### Calculated shear modulus, density and bulk modulus of crystals of space group Amm2

Listed below are 7 crystals of space group Amm2 with their shear modulus, density and bulk modulus, as computed with PET-OMat-S in UPET. The mean atomic mass is not a result of the calculations. It follows from the chemical formula.

\begin{tabular}{lrrrr}
\hline
crystal & shear modulus (GPa) & density (g/cm³) & mean atomic mass (u) & bulk modulus (GPa) \\
\hline
B4PN3 & 225.04 & 3.271 & 15 & 266 \\
CoCuBC & 59.75 & 7.252 & 36 & 205 \\
Ti3Ga2Cu3B & 29.46 & 6.501 & 54 & 119 \\
ZrHfTiCN2 & 152.76 & 8.610 & 60 & 238 \\
Ca2Mg2ScHfGe4 & 49.07 & 5.023 & 64 & 67 \\
Ti3Ga2Pd3B & 56.43 & 7.752 & 68 & 133 \\
Ni2CuAg & 40.79 & 9.439 & 72 & 146 \\
\hline
\end{tabular}

In general, the shear modulus is higher where the bulk modulus is higher. Ti3Ga2Cu3B and Ca2Mg2ScHfGe4 are one exception. Ti3Ga2Cu3B has the higher bulk modulus of the two, 119 GPa compared with 67 GPa, while its shear modulus, 29.46 GPa, is lower than that of Ca2Mg2ScHfGe4, 49.07 GPa.